Crystals that contain sulfur and their calculated mean nearest-neighbour distance and static permittivity

Listed below are the calculated mean nearest-neighbour distance and static permittivity of 9 crystals that contain sulfur. All values come from PBEsol calculations carried out in the unnamed plane-wave code.

```json
[
  {"crystal": "KLuS2", "structure": "R-3m", "mean nearest-neighbour distance (Å)": 2.794, "static relative permittivity": 12.1},
  {"crystal": "Mg3SeS2", "structure": "Cmcm", "mean nearest-neighbour distance (Å)": 2.598, "static relative permittivity": 14.6},
  {"crystal": "Mg2Cd2Se3S", "structure": "Cm", "mean nearest-neighbour distance (Å)": 2.531, "static relative permittivity": 8.6},
  {"crystal": "Mg4TeS3", "structure": "Cm", "mean nearest-neighbour distance (Å)": 2.489, "static relative permittivity": 7.4},
  {"crystal": "In2SeS2", "structure": "Cc", "mean nearest-neighbour distance (Å)": 2.489, "static relative permittivity": 13.0},
  {"crystal": "BaSrCu2S2F2", "structure": "P4mm", "mean nearest-neighbour distance (Å)": 2.429, "static relative permittivity": 13.5},
  {"crystal": "Ge3SnSe2S6", "structure": "P1", "mean nearest-neighbour distance (Å)": 2.268, "static relative permittivity": 10.0},
  {"crystal": "Ge3SnS8", "structure": "C2", "mean nearest-neighbour distance (Å)": 2.243, "static relative permittivity": 9.4},
  {"crystal": "GaAg2BS4", "structure": "I-4", "mean nearest-neighbour distance (Å)": 2.120, "static relative permittivity": 10.3}
]
```

There is no clear tendency linking the mean nearest-neighbour distance to the static permittivity here. The static permittivity ranges from 7.4 for Mg4TeS3 to 14.6 for Mg3SeS2.

These calculations say nothing about whether each crystal can be made. Some of them exist only on paper.